For 12 crystals of four elements, the table gives the density and volume per atom, as calculated with PBE in VASP. The mean atomic mass is not a calculated result. It follows from the formula.

| crystal | structure | mean atomic mass (u) | density (g/cm³) | volume per atom (Å³) |
|---|---|---|---|---|
| MgCd2TeSe2 | P6/mmm | 89.1 | 6.10 | 24.24 |
| Na5RuSO2 | P4/mmm | 31.1 | 2.56 | 20.19 |
| AlGeSbH2 | Pmm2 | 44.7 | 4.62 | 16.05 |
| Zn2CdSeS2 | Cmc2_1 | 64.4 | 4.64 | 23.06 |
| ZnCd3Se3S | Pmm2 | 83.9 | 5.10 | 27.33 |
| MgBe2SeS2 | P-4m2 | 30.9 | 2.88 | 17.84 |
| MgCd2TeSe2 | P4/mmm | 89.1 | 4.56 | 32.42 |
| Rb2TlNiF6 | Fm-3m | 54.8 | 5.14 | 17.72 |
| AlGaC4N4 | Cmmm | 20.1 | 2.44 | 13.69 |
| KPd2Se2I | P-3m1 | 89.5 | 6.13 | 24.23 |
| MgHfMo4B12 | P-3m1 | 39.8 | 7.33 | 9.02 |
| Cs2LiMoF6 | Fm-3m | 48.3 | 4.73 | 16.94 |

In most cases, the crystal with the larger volume per atom also has the higher mean atomic mass. An exception: the volume per atom of Na5RuSO2 is larger than that of Cs2LiMoF6 (20.19 Å³ against 16.94 Å³), but its mean atomic mass is lower (31.1 u against 48.3 u).